# Films that contain nickel: mean nearest-neighbour distance, work function and surface energy

Calculations with PBEsol in VASP 6.6.1 gave the mean nearest-neighbour distance, work function and surface energy of 17 films that contain nickel, which are collected in the table.

```
crystal        crystal structure    film  mean nearest-neighbour distance (Å)  work function (eV)  surface energy (J/m²)
HfNi(001)                   Cmcm   6.0 Å                                2.537                3.99                    2.3
YNi2B2C(100)              I4/mmm   7.0 Å                                1.822                4.18                    2.4
NbAlNi2(110)             Heusler   6.3 Å                                2.486                4.36                    2.2
Al3Ni(010)                  C2/m   4.2 Å                                2.590                4.49                    1.4
Al4Ni(110)                  I4/m   4.3 Å                                2.518                4.52                    1.3
NiCu2Sn(100)                Pmmn   4.3 Å                                2.511                4.58                    1.2
TlNi2S2(100)              I4/mmm   7.4 Å                                2.359                4.64                    0.5
Fe5Ni2(100)                 C2/m   4.1 Å                                2.366                4.73                    2.6
NiSiGe(110)         half-Heusler   7.8 Å                                2.354                4.73                    1.1
FeCoNi(010)                 Imm2   5.3 Å                                2.433                4.78                    2.8
NiPdSi2(110)                Pmm2   9.1 Å                                2.348                4.81                    1.0
TiNiS2(010)                 Imm2   5.6 Å                                2.293                4.81                    1.9
Fe3Ni2Pt(100)               Cmmm   7.2 Å                                2.446                4.83                    2.7
NiSe(10-10)            NiAs type   6.3 Å                                2.403                4.99                    0.6
NiRu(110)                 P4/mmm  10.9 Å                                2.504                5.01                    3.0
Fe2NiPt(110)                Pmmm   8.5 Å                                2.470                5.13                    2.2
Ni2Pt(001)                  P2/m  12.5 Å                                2.500                5.41                    1.8
```

Within this set, the mean nearest-neighbour distance gives no clear indication of the work function. NbAlNi2(110) and Ni2Pt(001) have nearly the same mean nearest-neighbour distance (2.486 Å and 2.500 Å) but clearly different values of work function (4.36 eV and 5.41 eV).